## Band gap and mean nearest-neighbour distance of crystals that contain oxygen

Listed below are 8 crystals that contain oxygen together with their band gap and mean nearest-neighbour distance, each obtained from a PBE calculation in VASP.

| crystal | structure | band gap (eV) | mean nearest-neighbour distance (Å) |
|---|---|---|---|
| Cr2NiO4 | spinel | 0.000 | 1.983 |
| LuScO3 | R3c | 4.445 | 2.103 |
| LaTiSbO6 | P312 | 2.811 | 2.043 |
| Hf3NbO8 | P2/m | 0.000 | 2.071 |
| MgHg4O5 | R3m | 0.000 | 2.158 |
| MgGaInO4 | R3m | 1.931 | 2.011 |
| Lu2Si3N4O3 | P-42_1m | 2.640 | 1.791 |
| Ca2Ni3O5 | Immm | 0.000 | 2.025 |

The mean nearest-neighbour distance ranges from 1.791 Å for Lu2Si3N4O3 up to 2.158 Å for MgHg4O5. Within this set, knowing the band gap of a crystal says little about its mean nearest-neighbour distance.